For 7 films with (110) faces we computed the work function and density of states near the Fermi level at the PBE+rVV10L level in VASP 6.6.1. The results are given in the following table. For the structures, we relied on a prior relaxation with PBE.

\begin{tabular}{lrrrr}
\hline
crystal & crystal structure & film & work function (eV) & DOS within 0.2 eV of the Fermi level (states/eV per atom) \\
\hline
Mo(110) & bcc & 4.5 Å & 4.5 & 1.1 \\
InAu(110) & P4/mmm & 13.4 Å & 4.4 & 0.4 \\
Fe2RhRu(110) & – & 8 Å, Rh at the surface & 4.9 & 1.5 \\
TiN(110) & – & 8 Å, Ti at the surface & 3.2 & 0.5 \\
Ti3Ta2N5(110) & – & 8 Å, Ta at the surface & 4.2 & 0.6 \\
LaBi(110) & rock salt & 14.1 Å & 3.5 & 0.3 \\
AlFe(110) & CsCl type & 6.1 Å & 4.8 & 1.3 \\
\hline
\end{tabular}

Of all the crystals listed, Fe2RhRu(110) has the highest density of states near the Fermi level at 1.5 states/eV per atom, while LaBi(110) has the lowest at 0.3 states/eV per atom. As a rule of thumb for this table, the larger the work function, the higher the density of states near the Fermi level, although the trend is not strict. For InAu(110) against TiN(110) it works the other way: the larger work function belongs to InAu(110) (4.4 eV against 3.2 eV), but the density of states near the Fermi level of InAu(110) is lower (0.4 states/eV per atom against 0.5 states/eV per atom).